Crystals that contain scandium: Poisson's ratio, longitudinal speed of sound, Young's modulus and transverse speed of sound

The table below lists the Poisson's ratio, longitudinal speed of sound, Young's modulus and transverse speed of sound of 13 crystals that contain scandium. I calculated all values with SevenNet-l3i5 in SevenNet 0.13.0. Whether all of these crystals can be made is not something these calculations show. Some of them exist only on paper.

```
crystal              Poisson's ratio  longitudinal speed of sound (km/s)  Young's modulus (GPa)  transverse speed of sound (km/s)
Sc2TaNbRu4 (P4/nmm)           0.3818                                5.18                 139.36                               2.3
YScTi2O7 (C2)                 0.3543                                7.04                 109.69                               3.3
YScGaInN4 (P2/m)              0.3417                                6.67                 179.33                               3.3
Sc2AlGaN4 (Pm)                0.3395                                7.47                 142.87                               3.7
ScAlN2 (P3m1)                 0.3250                                8.44                 161.34                               4.3
ScGaO3 (C2/m)                 0.3082                                7.18                 166.08                               3.8
LuY2ScO6 (P-6m2)              0.3079                                6.37                 168.20                               3.4
Gd4Lu3ScO12 (P-1)             0.2999                                5.35                 180.01                               2.9
LaScTa2O8 (Cm)                0.2927                                4.54                 104.57                               2.5
LaYScAlO6 (R3)                0.2836                                6.89                 200.16                               3.8
Sr2ScNbO6 (P4/mmm)            0.2715                                7.13                 199.65                               4.0
Sc2GaN3 (I4/mmm)              0.2499                                8.43                 299.12                               4.9
YSc2AlN4 (I4/mmm)             0.2326                                8.65                 296.57                               5.1
```

In most cases, the crystals whose Poisson's ratio is higher are those whose Young's modulus is lower. There are exceptions, such as YScGaInN4 and LaScTa2O8: YScGaInN4 has the higher Poisson's ratio (0.3417 against 0.2927), yet its Young's modulus is higher (179.33 GPa against 104.57 GPa). No crystal in the table has a Young's modulus above that of Sc2GaN3 (299.12 GPa) or below that of LaScTa2O8 (104.57 GPa). Among the 5 crystals that contain nitrogen, the Young's modulus averages 215.85 GPa. The remaining crystals average 158.47 GPa.